# Single layers: mean nearest-neighbour distance, ionisation energy and band gap

The values of mean nearest-neighbour distance, ionisation energy and band gap in the table come from PBEsol calculations in the unnamed code on 10 single layers.

| crystal | mean nearest-neighbour distance (Å) | ionisation energy (eV) | band gap (eV) |
|---|---|---|---|
| AlGaIn2Se4 | 2.5465 | 5.356 | 1.51 |
| Bi5SbTe2Se7 | 2.8847 | 5.712 | 0.75 |
| InSe | 2.6399 | 6.003 | 1.64 |
| CrOF | 1.9462 | 6.077 | 0.92 |
| GaN | 1.8374 | 5.392 | 2.33 |
| Sc2Te3 | 2.8504 | 5.224 | 0.41 |
| WS2 | 2.3986 | 5.740 | 1.94 |
| Bi2Sb4Te6Se3 | 2.9212 | 5.124 | 0.55 |
| SnSb2Te4 | 3.0395 | 4.859 | 0.56 |
| NiPO3 | 1.6712 | 7.088 | 0.87 |

- A larger mean nearest-neighbour distance tends to go with a lower ionisation energy in this set.
- InSe and GaN run against this tendency: InSe has the larger mean nearest-neighbour distance of the two (2.6399 Å against 1.8374 Å), yet its ionisation energy, 6.003 eV, is higher than that of GaN, 5.392 eV.
- Another exception involves Bi5SbTe2Se7 and AlGaIn2Se4. Although the mean nearest-neighbour distance of Bi5SbTe2Se7 is larger (2.8847 Å against 2.5465 Å), the ionisation energy of Bi5SbTe2Se7 is higher than that of AlGaIn2Se4 (5.712 eV against 5.356 eV).
- The table places NiPO3 at the top in ionisation energy, with 7.088 eV, and SnSb2Te4 at the bottom, with 4.859 eV.
- Splitting the table, we find a mean ionisation energy of 5.230 eV for the 4 crystals that contain tellurium and of 5.943 eV for all others.